# Crystals of space group Cm: effective electron mass and minimum direct gap

Here are calculated effective electron mass and minimum direct gap for 8 crystals of space group Cm. The calculations were done with PBEsol in GPAW. All structures come from an earlier relaxation with r2SCAN. I took the mean atomic mass straight from the formula, not from the calculations.

```
crystal      electron mass (mₑ)  mean atomic mass (u)  minimum direct gap (eV)
CaMg2CdS4                 0.244                 41.17                      2.4
CaMg2CdO4                 0.307                 33.14                      1.9
CaMg2CdSe4                0.178                 64.62                      1.8
Mg5Zn3Se4S4               0.181                 47.61                      1.8
CaMg2CdTe4                0.163                 88.94                      1.7
Sc2Cd3SnO8                0.287                 48.13                      1.2
Ga5As4P                   0.043                 67.93                      0.7
Cd4TeSeS2                 0.066                 90.04                      0.4
```

Crystals with a larger effective electron mass mostly have a lower mean atomic mass, though not in every case. One case against the trend: for CaMg2CdTe4 the effective electron mass is 0.163 mₑ and the mean atomic mass is 88.94 u, for Ga5As4P the effective electron mass is 0.043 mₑ and the mean atomic mass is 67.93 u. The larger effective electron mass here comes with the higher mean atomic mass. Of the entries, 5 contain magnesium. Their mean effective electron mass is 0.215 mₑ, while the other crystals come to 0.132 mₑ. I find a steady drop in effective electron mass along CaMg2CdO4 0.307 mₑ, CaMg2CdS4 0.244 mₑ, CaMg2CdSe4 0.178 mₑ, CaMg2CdTe4 0.163 mₑ, as one element moves down its group.

Whether these crystals can all be made is outside what the calculations show, and a few of them exist only on paper.